Each row of the table is one of 10 films that contain phosphorus, with its electron affinity, ionisation energy and minimum direct gap as obtained from rSCAN calculations in VASP. The crystal structures used here were relaxed beforehand with PBEsol.

```
crystal          crystal structure    film  electron affinity (eV)  ionisation energy (eV)  minimum direct gap (eV)
Al5As2P3(100)                 Imm2   7.9 Å                    4.33                    5.94                    1.647
AlInP2(11-20)                  R3m   8.0 Å                    4.12                    5.84                    2.025
Ga2AsP(010)                     Cm   5.9 Å                    4.59                    5.75                    1.568
Al2AsP(100)                 Pmn2_1   5.9 Å                    5.20                    5.73                    0.634
Ga3In2P5(11-20)                R3m   7.9 Å                    4.07                    5.61                    1.938
GaInP2(100)                 Pmn2_1   8.0 Å                    4.01                    5.60                    1.653
Al2SbP(11-20)                  R3m   8.2 Å                    4.31                    5.41                    1.426
AlGaSbP(11-20)                 R3m   8.2 Å                    4.19                    5.29                    1.409
Al2PN(11-20)                  P3m1   8.6 Å                    3.78                    5.28                    1.495
NaLi5P2(11-20)                P3m1  10.8 Å                    2.10                    3.60                    1.502
```

As a general tendency, the electron affinity and the ionisation energy rise together: crystals whose electron affinity is larger usually have a higher ionisation energy. Al5As2P3(100) and Al2AsP(100) are one counterexample. The electron affinity of Al2AsP(100) (5.20 eV) is larger than that of Al5As2P3(100) (4.33 eV), but the ionisation energy of Al2AsP(100) (5.73 eV) is lower than that of Al5As2P3(100) (5.94 eV).